Table 1 gives calculated values of band gap, electron affinity and ionisation energy for 15 films that contain oxygen. The calculations used vdW-DF2 and were run in SIESTA. The crystal structures were relaxed beforehand with PBEsol.

| crystal | crystal structure | film | band gap (eV) | electron affinity (eV) | ionisation energy (eV) |
|---|---|---|---|---|---|
| LuVO4(001) | I4_1/a | 5.5 Å | 3.0 | 4.691 | 7.659 |
| Pb2O3(010) | Cmcm | 5.5 Å | 1.6 | 3.944 | 5.554 |
| InGaZnO4(11-20) | R3m | 8.3 Å | 1.5 | 4.921 | 6.407 |
| CaCdS2O8(010) | Amm2 | 10.4 Å | 3.6 | 4.219 | 7.798 |
| CdSnO3(0001) | R-3 | 15.0 Å | 1.4 | 5.170 | 6.612 |
| ZrHfO4(001) | P2_1/c | 8.0 Å | 3.2 | 3.317 | 6.490 |
| KIO3(010) | P2_1/m | 12.7 Å | 3.4 | 2.944 | 6.318 |
| Ba3In2O6(101) | I4/mmm | 8.2 Å | 1.1 | 3.503 | 4.600 |
| ZnCd2HgO4(11-20) | P3m1 | 6.9 Å | 0.8 | 5.115 | 5.925 |
| In2Ge2O7(110) | C2/m | 10.5 Å | 1.4 | 6.137 | 7.578 |
| YTaO4(010) | P2/c | 5.4 Å | 4.7 | 3.154 | 7.819 |
| Sc2O3(0001) | R-3c | 9.4 Å | 4.1 | 4.202 | 8.313 |
| Mg5ZnO6(100) | C2/m | 19.0 Å | 3.5 | 1.723 | 5.227 |
| In2O3(001) | C2/m | 19.8 Å | 0.7 | 6.064 | 6.749 |
| MgGeO3(001) | C2/c | 7.6 Å | 1.6 | 5.101 | 6.736 |

- Where the band gap is larger, the electron affinity is usually smaller.
- The trend does not hold for MgGeO3(001) relative to Ba3In2O6(101). The band gap is larger for MgGeO3(001) (1.6 eV) than for Ba3In2O6(101) (1.1 eV). The electron affinity of MgGeO3(001) (5.101 eV) is nonetheless larger than that of Ba3In2O6(101) (3.503 eV).
- A further exception is CaCdS2O8(010), which has a larger band gap than ZrHfO4(001) (3.6 eV against 3.2 eV). Its electron affinity, however, is larger, at 4.219 eV against 3.317 eV.